Listed below are 15 single layers with their minimum direct gap and mean nearest-neighbour distance. The values were calculated in VASP at the PBE+D3 level.

```
crystal     minimum direct gap (eV)  mean nearest-neighbour distance (Å)
CdBr2                           3.3                                2.810
Bi2I3Br2Cl                      2.7                                2.913
Sb2I3Br2Cl                      2.5                                2.848
As2I3Br2Cl                      2.4                                2.682
MgAl2S4                         2.2                                2.265
GaInS2                          2.0                                2.450
ZnAl2S4                         1.8                                2.259
BiTeCl                          1.8                                2.982
BeSiCS                          1.8                                1.896
GaInSe2                         1.6                                2.579
GaInTe2                         1.3                                2.703
Bi2Se3                          1.3                                2.911
Zn2PI                           1.1                                2.415
As2Se3                          1.1                                2.669
GaTlTe2                         0.5                                2.729
```

- No clear relation between the minimum direct gap and the mean nearest-neighbour distance was seen in this table.
- The largest minimum direct gap in the table, 3.3 eV, was found for CdBr2. The smallest, 0.5 eV, was found for GaTlTe2.
- A mean minimum direct gap of 2.7 eV was found for the 4 crystals that contain bromine, compared with 1.5 eV for the remaining ones.